# Computed values for lead-doped crystals: distance to the site's neighbours and change in volume per atom

The table lists the distance to the site's neighbours and change in volume per atom of 9 lead-doped crystals, calculated with r2SCAN in VASP 6.6.1.

```
crystal   crystal structure                      defect  mean distance to neighbours (Å)  change in volume (%)
In2Ag3Sn             P4/mmm  Pb-doped, cell of 24 atoms                           3.1460                   1.6
GaBN2                  P3m1  Pb-doped, cell of 48 atoms                           2.1556                   2.7
CrCuS2                  R3m  Pb-doped, cell of 28 atoms                           2.7884                   4.3
AgSbTe2                R-3m  Pb-doped, cell of 28 atoms                           3.1602                   2.4
Ga2TeS2              I4_1md  Pb-doped, cell of 30 atoms                           2.7982                   3.3
PdIrGe               P4/nmm  Pb-doped, cell of 24 atoms                           2.6955                   2.5
AlGa5Sb6               P3m1  Pb-doped, cell of 36 atoms                           2.9200                   2.6
KI                rock salt  Pb-doped, cell of 32 atoms                           3.5447                  -0.1
In3Bi3S8               R-3m  Pb-doped, cell of 28 atoms                           2.9558                   1.4
```

The largest distance to the site's neighbours belongs to Pb-doped KI, at 3.5447 Å. The smallest distance to the site's neighbours belongs to Pb-doped GaBN2, at 2.1556 Å. There is a general trend in the table. When the distance to the site's neighbours is larger, the change in volume per atom is in most cases smaller. An exception can be seen in Pb-doped CrCuS2 and Pb-doped GaBN2. With a distance to the site's neighbours of 2.7884 Å against 2.1556 Å, Pb-doped CrCuS2 has the larger distance to the site's neighbours, and still its change in volume per atom is larger: 4.3 % against 2.7 % for Pb-doped GaBN2.